Table of effective hole mass, band gap and volume per atom for crystals that contain silicon

For 18 crystals that contain silicon, the effective hole mass, band gap and volume per atom were calculated with r2SCAN, using VASP 6.6.1, and are given in the following table.

```
crystal        structure  hole mass (mₑ)  band gap (eV)  volume per atom (Å³)
HgSiO3               R32            1.15           0.60                 10.69
Si2Ge3Sn              Cc            0.12           0.64                 23.45
Si3Sn2C             P321            0.37           0.68                 20.09
CdCu2SiTe4         I-42m            0.20           0.74                 28.01
Si6SnC5             P31m            0.47           0.95                 12.67
Ti3SiC4            P-43m            1.32           1.02                 12.46
Zn2Si2SbAsP2          P1            0.21           1.10                 21.45
Cd4Si3GeAs4P4         P1            0.20           1.33                 22.86
Si2Sn2SO7             Cm            1.12           1.55                 12.76
TiSiO4             I-4m2            3.61           2.42                 10.06
SiGe2SnO8            P-1            1.35           2.63                  9.59
Si3SnO8             P3m1            2.17           3.90                 19.34
ZrHfSiGeO8            P2            1.54           4.74                 10.07
ZrHfSi2O8             Cm            3.15           4.98                 12.05
Si3N4               P31c            1.36           5.34                 10.44
Tl2SiF6            Fm-3m            1.19           5.37                 16.57
BaSr2Si6N2O12        P-3            2.19           5.38                 13.09
SiO2                Fddd            2.39           6.40                 13.65
```

With respect to the effective hole mass, the extremes are TiSiO4 at 3.61 mₑ and Si2Ge3Sn at 0.12 mₑ. A larger band gap goes, as a rule, with a larger effective hole mass. An exception is Tl2SiF6 compared with TiSiO4. Although Tl2SiF6 has the larger band gap, 5.37 eV against 2.42 eV, its effective hole mass of 1.19 mₑ is smaller than the 3.61 mₑ of TiSiO4. Likewise, Cd4Si3GeAs4P4 has a larger band gap than HgSiO3, at 1.33 eV compared with 0.60 eV, but the effective hole mass of Cd4Si3GeAs4P4 (0.20 mₑ) is smaller than that of HgSiO3 (1.15 mₑ). The 9 crystals that contain oxygen have a mean effective hole mass of 2.07 mₑ. For the remaining crystals the mean is 0.60 mₑ.